## Calculated transverse speed of sound, effective hole mass and longitudinal speed of sound for crystals of four elements

Below you will find 8 crystals of four elements with their transverse speed of sound, effective hole mass and longitudinal speed of sound, all of them computed with r2SCAN+rVV10 in the unnamed code.

| crystal | structure | transverse speed of sound (km/s) | hole mass (mₑ) | longitudinal speed of sound (km/s) |
|---|---|---|---|---|
| In6SbAs2P3 | P31m | 2.4 | 0.10 | 4.371 |
| Al2Ga3InN6 | P31m | 4.4 | 0.53 | 7.804 |
| Y4NiPt3Sb4 | P-43m | 2.5 | 0.15 | 4.511 |
| ZrGePb2O6 | Amm2 | 2.4 | 0.54 | 4.610 |
| RbPb2AsBr2 | P-6m2 | 1.5 | 0.44 | 2.850 |
| CaZr2PbO6 | Cmmm | 3.8 | 0.52 | 6.681 |
| YAlInN3 | P3m1 | 3.9 | 0.69 | 7.176 |
| Y2ScAlO6 | P-6m2 | 4.2 | 1.47 | 7.877 |

Crystals with a larger effective hole mass mostly have a higher longitudinal speed of sound as well. This does not hold for ZrGePb2O6 and Al2Ga3InN6. Although ZrGePb2O6 has a larger effective hole mass, 0.54 mₑ against 0.53 mₑ, its longitudinal speed of sound of 4.610 km/s is lower than the 7.804 km/s of Al2Ga3InN6. The smallest effective hole mass belongs to In6SbAs2P3, at 0.10 mₑ. The largest belongs to Y2ScAlO6, at 1.47 mₑ.